# The maximum shift of a host atom, outward shift of the neighbours and defect formation energy of point defects in crystals that contain titanium

For 6 point defects in crystals that contain titanium, the following table gives the maximum shift of a host atom, outward shift of the neighbours and defect formation energy. All values were calculated with SevenNet-l3i5+D3(BJ), using SevenNet.

```
crystal    crystal structure                                                                              defect  max. shift of a host atom (Å)  mean outward shift of neighbours (Å)  defect formation energy (eV)
TiO2                    Pbcn                                                        Ti vacancy, cell of 23 atoms                          0.286                                 0.092                         5.904
ZrHfTi2O8                 Cm                                           O vacancy (site 1 of 8), cell of 35 atoms                          0.253                                 0.221                         4.883
SrTiO3                I4/mcm                                                 Ti-on-Sr antisite, cell of 40 atoms                          0.606                                -0.092                         3.853
ZrTiSe2S2               P3m1  S vacancy (next to 3 Zr), −3% biaxial strain in the (0001) plane, cell of 23 atoms                          0.065                                 0.061                         3.091
TiPtGe                 I-4m2        Ti-on-Ge antisite, +0.8% biaxial strain in the (001) plane, cell of 24 atoms                          0.027                                 0.003                         1.955
Zr2HfTiO8                I-4                                   Hf-on-Zr antisite (8-fold site), cell of 24 atoms                          0.028                                -0.022                        -0.569
```

Crystals with a larger maximum shift of a host atom mostly have a higher defect formation energy as well. Not every pair fits, however. For the Ti-on-Sr antisite in SrTiO3 and the Ti vacancy in TiO2 the maximum shift of a host atom is 0.606 Å and 0.286 Å, and the defect formation energy is 3.853 eV and 5.904 eV, so the larger maximum shift of a host atom here goes with the lower defect formation energy. The 3 crystals that contain zirconium have a mean maximum shift of a host atom of 0.115 Å, the others one of 0.306 Å. No crystal in the table exceeds the Ti-on-Sr antisite in SrTiO3 in maximum shift of a host atom, which reaches 0.606 Å there, and none falls below the Ti-on-Ge antisite in TiPtGe, at 0.027 Å. Defect energies here refer to neutral defects, where atoms are exchanged with the pure elements.